For 10 crystals of space group Cm, the bulk modulus and mean nearest-neighbour distance given here were obtained from calculations with MACE-MPA-0+D3(BJ), performed in MACE 0.3.16.

| crystal | bulk modulus (GPa) | mean nearest-neighbour distance (Å) |
|---|---|---|
| AlGa2InO6 | 142 | 1.88 |
| MgZn5O6 | 139 | 1.98 |
| ScAlGaInO6 | 129 | 1.91 |
| SiGeP2 | 44 | 2.30 |
| Cd4HgSe5 | 44 | 2.66 |
| Bi5SbTe8S | 38 | 3.02 |
| BiSb3Se6 | 36 | 2.83 |
| Zr2Se3S | 35 | 2.62 |
| Bi3AsSe6 | 35 | 2.79 |
| Bi3Sb3Te5Se4 | 33 | 2.96 |

As a rule, though with some deviations, the crystals whose bulk modulus is higher are those whose mean nearest-neighbour distance is smaller. Bi5SbTe8S and Zr2Se3S do not follow the tendency. The bulk modulus is 38 GPa for Bi5SbTe8S and 35 GPa for Zr2Se3S, so higher for Bi5SbTe8S, while the mean nearest-neighbour distance of Bi5SbTe8S (3.02 Å) is larger than that of Zr2Se3S (2.62 Å). Of all the entries, AlGa2InO6 shows the highest bulk modulus (142 GPa), while Bi3Sb3Te5Se4 shows the lowest bulk modulus (33 GPa).